Crystals that contain gallium: minimum optical phonon frequency and elastic constant C12

The minimum optical phonon frequency and elastic constant C12 given here for 16 crystals that contain gallium were obtained by calculation, using MACE-MPA-0 as implemented in MACE 0.3.16.

| crystal | structure | min. optical phonon at Γ (cm⁻¹) | C12 (GPa) |
|---|---|---|---|
| Al2GaCo2 | P3m1 | 145 | 82 |
| MnGaFePt | F-43m | 144 | 152 |
| Mn6GaInC2 | P4/mmm | 106 | 96 |
| Ga3BP2N2 | P-4m2 | 98 | 36 |
| Al2Ga3InN6 | P-4m2 | 93 | 36 |
| AlGa2AsP2 | I-4m2 | 83 | 36 |
| Sc2Ga4FeGe2 | I4/mmm | 71 | 41 |
| Gd2Al4Ga4Co | P4/mmm | 68 | 33 |
| Ga2Fe3Co3Ag2 | P4mm | 45 | 86 |
| Ga6AsN5 | P3m1 | 45 | 61 |
| Ga3In5Ir4 | P-43m | 43 | 88 |
| AlGaBi2 | P3m1 | 40 | 35 |
| AlGa5As5P | P3m1 | 38 | 54 |
| Zn4Al7Ga | R3m | 32 | 44 |
| La2ScGaO6 | R-3 | 23 | 197 |
| Ga3InSb4 | P3m1 | 21 | 34 |

La2ScGaO6 has the highest elastic constant C12 in this set, 197 GPa, while Gd2Al4Ga4Co has the lowest, 33 GPa. The elastic constant C12 does not follow the minimum optical phonon frequency in any clear way here.